## Computed volume per atom and density across crystals of space group P6/mmm

The table lists the volume per atom and density of 11 crystals of space group P6/mmm, calculated with PBE in VASP 6.6.1. Mean atomic masses are taken from the formulae, not from the calculations.

```
crystal	volume per atom (Å³)	density (g/cm³)	mean atomic mass (u)
NaTmI4	45.86	4.2	117
KZr2	28.56	4.3	74
PbI3	43.51	5.6	147
Cd4Se	28.78	6.1	106
MnIn3	24.94	6.6	100
Sn2TeO3	15.54	7.4	69
MnNi2	12.13	7.9	57
Be2Ir	10.08	11.5	70
OsC3	8.09	11.6	57
CdAu2	19.45	14.4	169
W2Pb	19.44	16.4	192
```

The volume per atom and the density broadly run in opposite directions: crystals with a larger volume per atom generally have a lower density. CdAu2 and MnNi2 run against this: CdAu2 has the larger volume per atom (19.45 Å³ against 12.13 Å³), yet its density is higher, 14.4 g/cm³ against 7.9 g/cm³. Mean atomic mass explains it: 169 u for CdAu2 against 57 u for MnNi2. As density is that mass divided by the volume per atom, this outweighs the larger volume per atom of CdAu2.